# Table of work function and mean nearest-neighbour distance for films that contain zirconium

Below are calculated values of work function and mean nearest-neighbour distance for 19 films that contain zirconium. All calculations used PBE in Quantum ESPRESSO.

```
crystal,crystal structure,film,work function (eV),mean nearest-neighbour distance (Å)
Cs2ZrAsP(100),Immm,5.2 Å,2.798,2.8884
ZrNi(010),–,"10 Å, Zr at the surface",3.603,2.6393
ZrPtGe2(100),Pmn2_1,8.2 Å,4.093,2.6161
Zr3Ru2WSi3(010),Amm2,17.8 Å,3.920,2.5795
ZrPtSi(001),Pnma,11.4 Å,3.838,2.5752
ZrHfSi2(010),Pmc2_1,5.3 Å,3.979,2.5670
ZrHf2Si3(001),–,"8 Å, Zr at the surface",3.850,2.5589
ZrS(110),P4/nmm,7.7 Å,3.017,2.5301
Zr2CS(11-20),P6_3/mmc,8.6 Å,3.229,2.3351
Zr6CN5(100),C2/m,14.7 Å,2.619,2.2478
Zr2CN(110),P4/mmm,11.6 Å,2.889,2.2424
ZrN(10-10),–,"8 Å, Zr at the surface",3.422,2.2422
ZrTa2C3(001),–,"13 Å, Zr at the surface",3.179,2.2342
ZrC(11-20),R3m,9.9 Å,2.948,2.1986
ZrInCN(110),P4/mmm,4.6 Å,3.754,2.1636
Zr3N2(0001),R-3c,7.9 Å,4.368,2.1542
ZrRuN2(11-20),R-3m,9.9 Å,4.011,2.1318
ZrHf3N4(100),Imm2,4.7 Å,3.800,2.1110
ZrTiN2(11-20),R-3m,9.4 Å,2.747,2.1013
```

Cs2ZrAsP(100) has the largest mean nearest-neighbour distance in the table, 2.8884 Å, and ZrTiN2(11-20) the smallest, 2.1013 Å. In this table, the mean nearest-neighbour distance and the work function show no clear relation.